**Computed band gap, ionisation energy and electron affinity of films that contain lead**

For 13 films that contain lead, the band gap, ionisation energy and electron affinity were computed with HSE06@PBE in GPAW. The table shows them. The crystal structures had been relaxed with PBE before these calculations.

| crystal | crystal structure | film | band gap (eV) | ionisation energy (eV) | electron affinity (eV) |
|---|---|---|---|---|---|
| Pb3SeS2(110) | I4/mmm | 12.2 Å | 1.619 | 4.8 | 3.19 |
| CsPbBr3(010) | Pnma | 4.7 Å | 4.645 | 7.0 | 2.35 |
| CdPbTeSe(11-20) | R3m | 4.4 Å | 2.694 | 5.7 | 2.98 |
| PbTe(110) | rock salt | 9.3 Å | 1.413 | 5.1 | 3.68 |
| SrPbTe2(11-20) | R-3m | 9.4 Å | 2.140 | 5.0 | 2.83 |
| Si3Pb2C5(100) | C2 | 7.5 Å | 0.617 | 3.9 | 3.30 |
| PbF2(001) | Pnma | 15.7 Å | 5.646 | 7.6 | 1.93 |
| PbCO3(001) | Pnma | 12.8 Å | 5.005 | 7.3 | 2.32 |
| SnPbTeS(11-20) | R3m | 8.8 Å | 1.423 | 4.9 | 3.44 |
| Pb3Te2Se(10-10) | P-3m1 | 7.9 Å | 1.079 | 5.0 | 3.95 |
| Pb3TeSe2(100) | Immm | 8.9 Å | 1.276 | 4.9 | 3.62 |
| Pb3TeSeS(010) | Imm2 | 9.5 Å | 1.205 | 4.8 | 3.64 |
| CdPbTeS(11-20) | R3m | 4.3 Å | 2.855 | 5.7 | 2.89 |

The ionisation energy is highest for PbF2(001) (7.6 eV) and lowest for Si3Pb2C5(100) (3.9 eV). Crystals with a higher ionisation energy mostly have a larger band gap as well, though not without exceptions. Pb3Te2Se(10-10) and Pb3SeS2(110) go against this. The ionisation energy of Pb3Te2Se(10-10) is higher (5.0 eV against 4.8 eV), but its band gap is smaller (1.079 eV against 1.619 eV).